## Table of films with (10-10) faces with their minimum direct gap, ionisation energy, mean nearest-neighbour distance and surface energy

The table lists the minimum direct gap, ionisation energy, mean nearest-neighbour distance and surface energy of 9 films with (10-10) faces, calculated with PBEsol in VASP.

| crystal | crystal structure | film | minimum direct gap (eV) | ionisation energy (eV) | mean nearest-neighbour distance (Å) | surface energy (J/m²) |
|---|---|---|---|---|---|---|
| CsMgCl3(10-10) | P6_3/mmc | 6.2 Å | 5.13 | 6.218 | 2.67 | 0.108 |
| MgS(10-10) | wurtzite | 7.0 Å | 3.30 | 6.541 | 2.36 | 0.572 |
| GaSiO3(10-10) | P-31m | 8.1 Å | 3.06 | 7.427 | 1.74 | 1.344 |
| ScAl2GaO6(10-10) | P-3m1 | 8.2 Å | 2.43 | 6.232 | 1.86 | 1.240 |
| LiAgF2(10-10) | R-3m | 5.1 Å | 2.26 | 5.738 | 1.91 | 0.415 |
| AlGa5N6(10-10) | P31m | 9.5 Å | 2.05 | 5.982 | 1.88 | 1.886 |
| Ce2ZrO6(10-10) | P-3m1 | 6.5 Å | 1.98 | 5.707 | 2.11 | 1.314 |
| Pb3Te2Se(10-10) | P-3m1 | 11.6 Å | 0.47 | 4.549 | 3.00 | 0.441 |
| SnPb2Te2Se(10-10) | P-3m1 | 11.5 Å | 0.36 | 4.398 | 2.98 | 0.437 |

As a rule, the ionisation energy is lower where the mean nearest-neighbour distance is larger. The tendency does not hold for MgS(10-10) and AlGa5N6(10-10). Although MgS(10-10) has a larger mean nearest-neighbour distance (2.36 Å against 1.88 Å), its ionisation energy is higher than that of AlGa5N6(10-10) (6.541 eV against 5.982 eV).